**Calculated formation energy and density of crystals of four elements**

For 9 crystals of four elements, the formation energy and density were calculated with SevenNet-0 in SevenNet and are given in the table. The mean atomic mass column follows directly from each formula.

```
crystal	mean atomic mass (u)	formation energy (eV/atom)	density (g/cm³)
Au2PbSbP (Amm2)	150.77	-0.0133	9.449
Al4GaB3P8 (Cm)	28.62	-0.2899	2.770
Al3GaCd2S8 (C2)	45.14	-0.9142	3.196
ZnGa2SiO6 (P4/mmm)	32.89	-0.9885	5.330
MgZn6CdO8 (Cm)	41.06	-1.5537	5.283
Hf2TiNbN4 (Cmmm)	69.22	-1.5930	10.324
K3TaNb2O9 (Cmmm)	41.87	-2.5468	5.239
ZrHf2SiO8 (R3m)	50.36	-2.9689	8.114
Sr2ZrNbO6 (P4/mmm)	45.54	-2.9853	5.303
```

Of all entries, Hf2TiNbN4 has the highest density, at 10.324 g/cm³, and Al4GaB3P8 the lowest, at 2.770 g/cm³. On the whole, sorting by mean atomic mass also sorts by density, with some departures. The tendency fails for Al3GaCd2S8 and ZnGa2SiO6. Although Al3GaCd2S8 has the higher mean atomic mass (45.14 u against 32.89 u), its density is lower (3.196 g/cm³ against 5.330 g/cm³). More room per atom (23.45 Å³ for Al3GaCd2S8, 10.25 Å³ for ZnGa2SiO6) makes Al3GaCd2S8 the less dense of the two, even though its atoms are heavier. For the 3 crystals that contain gallium, the mean density is 3.765 g/cm³, against 7.285 g/cm³ for the others.